**Change in volume per atom, gap between filled and empty levels and distance to the site's neighbours of sodium-doped crystals that contain oxygen**

For 10 sodium-doped crystals that contain oxygen, the table reports the change in volume per atom, gap between filled and empty levels and distance to the site's neighbours. These are calculated values: the unnamed code was used with PBEsol throughout.

```
crystal    crystal structure                      defect  change in volume (%)  gap between filled and empty levels (eV)  mean distance to neighbours (Å)
Ta2O5                   C2/c  Na-doped, cell of 28 atoms                   4.4                                      0.03                             2.25
Li2ScInO4              I-4m2  Na-doped, cell of 32 atoms                   1.8                                      2.90                             2.25
BiFeO3                   R3c  Na-doped, cell of 40 atoms                   0.7                                      0.00                             2.22
SrCaTi2O6              I-42m  Na-doped, cell of 40 atoms                   0.4                                      0.00                             2.66
CaO2                    C2/c  Na-doped, cell of 54 atoms                   0.2                                      0.00                             2.45
Ca2Nb2O7               Fd-3m  Na-doped, cell of 44 atoms                   0.1                                      0.00                             2.36
AgMo2BiO8                I-4  Na-doped, cell of 48 atoms                  -0.1                                      2.04                             2.49
SrO2                    Cmcm  Na-doped, cell of 48 atoms                  -0.4                                      0.00                             2.54
KNbO3                   Amm2  Na-doped, cell of 30 atoms                  -0.6                                      1.97                             2.82
KPd2O3                  R-3m  Na-doped, cell of 48 atoms                  -1.1                                      0.23                             2.63
```

Knowing the change in volume per atom of a crystal in this set does not tell you much about its gap between filled and empty levels. The mean gap between filled and empty levels is 0.00 eV for the 3 crystals that contain calcium and 1.02 eV for all the others.